## Point defects in crystals that contain tin and their calculated change in volume per atom, substitution energy and distance to the site's neighbours

For each of 13 point defects in crystals that contain tin, the workflow calculated the change in volume per atom, substitution energy and distance to the site's neighbours with r2SCAN, using the unnamed code. The results are collected in the following table.

```
crystal     crystal structure                      defect  change in volume (%)  substitution energy (eV)  mean distance to neighbours (Å)
Si4GeSnC4                  Cm   P-doped, cell of 30 atoms                  -0.5                       1.7                             1.85
Zr2SnC               P6_3/mmc  Cl-doped, cell of 32 atoms                   1.6                       1.6                             2.51
ZnSnP2                  I-42d   B-doped, cell of 40 atoms                  -3.9                       1.3                             2.06
Cs2SnI5Br                I4mm  Sb-doped, cell of 36 atoms                  -0.2                       0.8                             2.89
Si2Ge5Sn                 P3m1  Tl-doped, cell of 32 atoms                  -0.1                       0.7                             2.60
AuSn                NiAs type  Cd-doped, cell of 32 atoms                   0.9                       0.5                             2.93
LiPd2Sn               Heusler  Zn-doped, cell of 32 atoms                   0.4                       0.4                             2.68
SiSn                       Cm   P-doped, cell of 32 atoms                   0.1                       0.3                             2.59
In2SnTe                 I-42d  Ge-doped, cell of 32 atoms                  -1.3                       0.0                             2.66
Si2GeSnC2                P3m1   B-doped, cell of 36 atoms                   0.5                      -0.2                             1.94
Cu2HgSnTe4              I-42m  Zn-doped, cell of 32 atoms                  -1.3                      -0.6                             2.69
Ba2SnO4                I4/mmm  Si-doped, cell of 35 atoms                  -3.2                      -1.9                             1.86
Cu2ZnSnSe4              I-42m  Zr-doped, cell of 40 atoms                  -0.1                      -2.4                             2.56
```

Looking at the substitution energy column, P-doped Si4GeSnC4 stands at the top with 1.7 eV, whereas Zr-doped Cu2ZnSnSe4, at -2.4 eV, has the lowest substitution energy of the table. The change in volume per atom gives little indication of the substitution energy here, since the two do not follow each other in any clear way.